# Distance to the site's neighbours, maximum gap near the Fermi level and change in volume per atom of point defects in crystals that contain selenium

Listed here are 7 point defects in crystals that contain selenium together with their distance to the site's neighbours, maximum gap near the Fermi level and change in volume per atom, which were obtained from vdW-DF-cx calculations in SIESTA.

```json
[
  {"crystal": "Zn4CdSe2S3", "crystal structure": "R3m", "defect": "P-doped, cell of 30 atoms", "mean distance to neighbours (Å)": 2.31, "max. gap near the Fermi level (eV)": 1.3, "change in volume (%)": -1.084},
  {"crystal": "Zn2SeS", "crystal structure": "P3m1", "defect": "5.56% Al", "mean distance to neighbours (Å)": 2.37, "max. gap near the Fermi level (eV)": 1.3, "change in volume (%)": 1.630},
  {"crystal": "HfSeS", "crystal structure": "P3m1", "defect": "11.1% Ga, +1% biaxial strain in the (0001) plane", "mean distance to neighbours (Å)": 2.60, "max. gap near the Fermi level (eV)": 0.4, "change in volume (%)": -0.736},
  {"crystal": "ZrSe2", "crystal structure": "CdI2 type", "defect": "11.1% Lu, +0.75% biaxial strain in the (0001) plane", "mean distance to neighbours (Å)": 2.76, "max. gap near the Fermi level (eV)": 0.3, "change in volume (%)": -0.283},
  {"crystal": "W2TeSe3", "crystal structure": "P3m1", "defect": "16.7% Sb", "mean distance to neighbours (Å)": 2.81, "max. gap near the Fermi level (eV)": 0.8, "change in volume (%)": -0.380},
  {"crystal": "Mg5ZnSe6", "crystal structure": "Cmmm", "defect": "8.33% Br", "mean distance to neighbours (Å)": 2.88, "max. gap near the Fermi level (eV)": 1.0, "change in volume (%)": 1.647},
  {"crystal": "In2SeS", "crystal structure": "R3m", "defect": "I-doped, cell of 28 atoms", "mean distance to neighbours (Å)": 3.01, "max. gap near the Fermi level (eV)": 0.3, "change in volume (%)": 3.729}
]
```

The smallest distance to the site's neighbours is found for P-doped Zn4CdSe2S3 (2.31 Å), the largest distance to the site's neighbours for I-doped In2SeS (3.01 Å). There is a general tendency for the change in volume per atom to be larger where the distance to the site's neighbours is larger.

An exception is W2TeSe3 with 16.7% Sb: its distance to the site's neighbours (2.81 Å) is larger than that of Zn2SeS with 5.56% Al (2.37 Å), yet its change in volume per atom, -0.380 %, is smaller than that of Zn2SeS with 5.56% Al (1.630 %). The 3 crystals that contain zinc have a mean distance to the site's neighbours of 2.52 Å, compared with 2.79 Å for the rest.